This table covers 8 crystals of space group P4/mmm. For each, the volume per atom, basal-plane product of resistivity and mean free path and Drude plasma energy were computed with r2SCAN+rVV10. The unnamed code was used.

```
crystal   volume per atom (Å³)  basal-plane product of resistivity and mean free path (×10⁻¹⁶ Ω m²)  Drude plasma energy (eV)
IrW                       14.8                                                                 7.52                     7.431
RhW                       14.5                                                                 7.42                     7.290
Al3Cu2Ag                  14.1                                                                 9.16                     7.383
AlRh2Mo                   13.7                                                                12.67                     5.290
AlCuPt2                   13.6                                                                23.75                     4.359
CuW                       13.6                                                                 6.72                     6.827
AlCuRh2                   12.8                                                                 8.61                     4.910
CoW                       12.7                                                                 7.13                     6.651
```

Crystals with a larger volume per atom mostly have a higher Drude plasma energy as well. This is a tendency, not a strict rule. One exception is AlCuPt2 compared with CoW: AlCuPt2 has the larger volume per atom of the two (13.6 Å³ against 12.7 Å³), yet its Drude plasma energy is lower (4.359 eV against 6.651 eV).

The volume per atom ranges from 12.7 Å³ for CoW to 14.8 Å³ for IrW. Consider CoW 12.7 Å³, RhW 14.5 Å³, IrW 14.8 Å³. One element is replaced by the next one down its group. The volume per atom rises every time.